For 12 point defects in crystals that contain oxygen, the gap between filled and empty levels and outward shift of the neighbours shown below come from calculations with r2SCAN, run in the unnamed plane-wave code.

```
crystal     crystal structure                                                                            defect  gap between filled and empty levels (eV)  mean outward shift of neighbours (Å)
ZrO2                   P2_1/c                                                      Zr vacancy, cell of 23 atoms                                     0.112                                  0.19
Ba2LaTaO6                 R-3                                                      Ba vacancy, cell of 29 atoms                                     0.000                                  0.18
LiTaO3                    R3c                                                       O vacancy, cell of 39 atoms                                     0.851                                  0.02
BaSr2Ti3O9              P-3m1                                         O vacancy (site 2 of 2), cell of 29 atoms                                     0.000                                  0.17
Mg2Zn3O5                  R3m                                        Zn vacancy (site 2 of 3), cell of 29 atoms                                     0.000                                  0.22
ScZn3GaO6                 R3m                                         O vacancy (site 1 of 6), cell of 32 atoms                                     2.353                                 -0.13
MgZnO2                   P3m1                                         O vacancy (site 5 of 6), cell of 47 atoms                                     1.187                                 -0.03
Ba2CuO2F                 R-3m                                                      Ba vacancy, cell of 41 atoms                                     0.000                                  0.31
Sc3GaO6                   R-3                                                       O vacancy, cell of 39 atoms                                     2.943                                 -0.07
SnSiO4                   Cmmm  O vacancy (3-fold site), −1% biaxial strain in the (001) plane, cell of 23 atoms                                     2.977                                  0.12
Hf3Ti3N4O6               Amm2                         Hf-on-Ti antisite (next to 3 N and 3 O), cell of 48 atoms                                     2.341                                  0.07
Ga4InCu3O8               Pmm2                                        Cu vacancy (site 1 of 3), cell of 31 atoms                                     0.000                                  0.08
```

For gap between filled and empty levels, the 3 crystals that contain barium average 0.000 eV, against 1.418 eV for the others. By and large, the larger the outward shift of the neighbours, the smaller the gap between filled and empty levels. The tendency has exceptions, among them the O vacancy in SnSiO4 and the O vacancy in MgZnO2. Although the outward shift of the neighbours of the O vacancy in SnSiO4 is larger, at 0.12 Å against -0.03 Å, its gap between filled and empty levels is larger: 2.977 eV against 1.187 eV.